In the table that follows, 16 crystals of space group R3 are listed together with their density, volume per atom and band gap. These values were not measured but calculated, with PBEsol in VASP 6.6.1.

\begin{tabular}{lrrr}
\hline
crystal & density (g/cm³) & volume per atom (Å³) & band gap (eV) \\
\hline
Mg3Al2S6 & 2.1 & 22.704 & 2.9 \\
Na4I3BrO12 & 4.0 & 15.447 & 3.8 \\
Sc2Ga3InN6 & 5.3 & 12.993 & 1.9 \\
YScGa2O6 & 5.5 & 11.235 & 3.5 \\
ScAl2Ga5O12 & 5.5 & 9.675 & 3.5 \\
Ag6AsPS6 & 5.5 & 20.309 & 0.9 \\
Al2GeSnO6 & 5.5 & 10.248 & 1.4 \\
Ti2CdNiO6 & 5.6 & 10.703 & 1.2 \\
ZrZn2SiO6 & 5.7 & 10.051 & 3.5 \\
ZrCu2SiO6 & 5.7 & 9.925 & 0.0 \\
LiNb2AgO6 & 5.8 & 11.436 & 2.1 \\
La2LuScO6 & 6.2 & 15.933 & 3.5 \\
Ni8Si7Ge & 6.8 & 11.351 & 0.0 \\
FeSnBi2O6 & 8.6 & 13.236 & 0.0 \\
Cd3Au9SnPb2 & 13.8 & 21.225 & 0.0 \\
GaAu4Sn & 14.6 & 18.521 & 0.0 \\
\hline
\end{tabular}

Of all the crystals listed, Mg3Al2S6 had the largest volume per atom and ScAl2Ga5O12 the smallest. Across these crystals, the volume per atom did not follow the band gap in any recognisable way.